## Density of states near the Fermi level and lattice parameter b for a set of crystals of space group P-1

Given: the density of states near the Fermi level and lattice parameter b of 8 crystals of space group P-1, as calculated with PBE+D3(BJ) in VASP.

| crystal | DOS within 0.2 eV of the Fermi level (states/eV per atom) | b (Å) |
|---|---|---|
| In4P3Cl3 | 0.4 | 6.8025 |
| AgSbCl4 | 0.6 | 6.6336 |
| CuSe2C2N2 | 0.3 | 5.6171 |
| TiBr3 | 0.5 | 6.3033 |
| InSbTe3 | 0.3 | 7.3739 |
| AgSiF6 | 0.7 | 5.0537 |
| CuC2S2N2 | 0.2 | 5.5303 |
| AgAsCl4 | 0.7 | 6.5827 |

Split the table: 3 crystals contain silver, with a mean density of states near the Fermi level of 0.7 states/eV per atom. The others average 0.3 states/eV per atom. In this table, density of states near the Fermi level and lattice parameter b show no clear relation.